# Net spin moment per atom, degree of spin polarisation near the Fermi level and density of states near the Fermi level for a set of crystals of two elements

Calculated net spin moment per atom, degree of spin polarisation near the Fermi level and density of states near the Fermi level are tabulated for 12 crystals of two elements. Calculations were done with AM05 in Quantum ESPRESSO 7.5. Structures were relaxed beforehand with PBE, not with the method used here.

| crystal | net moment per atom (μB) | degree of spin polarisation (%) | DOS within 0.2 eV of the Fermi level (states/eV per atom) |
|---|---|---|---|
| NiO (rock salt) | 0.1 | 3.26 | 1.0 |
| VSe2 (Pnnm) | 0.3 | 56.38 | 0.5 |
| MoO2 (P4_2/mnm) | 0.6 | 33.76 | 0.5 |
| FeSb (NiAs type) | 0.6 | 45.08 | 1.0 |
| Co3Cu (R-3m) | 1.3 | 69.06 | 1.0 |
| Co3Pd (R-3m) | 1.4 | 70.63 | 1.1 |
| Co3Rh (R-3m) | 1.5 | 54.87 | 1.2 |
| FeNi (R-3m) | 1.6 | 59.46 | 0.9 |
| FePt (CsCl type) | 1.7 | 82.53 | 1.5 |
| FeNi (CsCl type) | 1.7 | 81.96 | 1.7 |
| MnFe2 (Fmmm) | 1.7 | 49.43 | 1.2 |
| Fe3Pt (Cu3Au type) | 2.2 | 64.29 | 1.1 |

A larger net spin moment per atom mostly goes with a higher density of states near the Fermi level here. The trend is not followed by MoO2 and NiO. The net spin moment per atom of MoO2 is larger (0.6 μB, against 0.1 μB for NiO), while the density of states near the Fermi level of MoO2, at 0.5 states/eV per atom, is lower than the 1.0 states/eV per atom of NiO.

A mean net spin moment per atom of 1.6 μB is found for the 6 crystals that contain iron, against 0.9 μB for the rest. The net spin moment per atom ranges from 0.1 μB for NiO to 2.2 μB for Fe3Pt.